**Calculated c-axis product of resistivity and mean free path and c-axis Drude plasma energy of crystals of space group P4/mmm**

This entry covers 10 crystals of space group P4/mmm. Their c-axis product of resistivity and mean free path and c-axis Drude plasma energy were calculated with PBE, using FLEUR MaX-R8.1. PBEsol was used for the preceding structure relaxation. Mean atomic masses are taken from the formulas.

| crystal | c-axis product of resistivity and mean free path (×10⁻¹⁶ Ω m²) | c-axis Drude plasma energy (eV) | mean atomic mass (u) |
|---|---|---|---|
| TiAl | 10.246 | 4.55 | 37.42 |
| AlCu | 6.615 | 9.03 | 45.26 |
| LiAg | 9.267 | 7.67 | 57.41 |
| AlIn | 5.117 | 12.79 | 70.90 |
| NiTc | 4.767 | 6.68 | 77.85 |
| NbRh | 5.540 | 7.81 | 97.91 |
| RhIr | 3.756 | 9.78 | 147.56 |
| PtRu | 3.406 | 9.38 | 148.07 |
| AuPd | 12.030 | 6.16 | 151.69 |
| AgPb | 10.569 | 7.71 | 157.53 |

A larger c-axis product of resistivity and mean free path usually goes with a lower c-axis Drude plasma energy here. This is a tendency, not a strict rule. Compare AlCu with NiTc. The c-axis product of resistivity and mean free path of AlCu is larger, at 6.615 ×10⁻¹⁶ Ω m² versus 4.767 ×10⁻¹⁶ Ω m². Its c-axis Drude plasma energy, at 9.03 eV versus 6.68 eV, is higher all the same.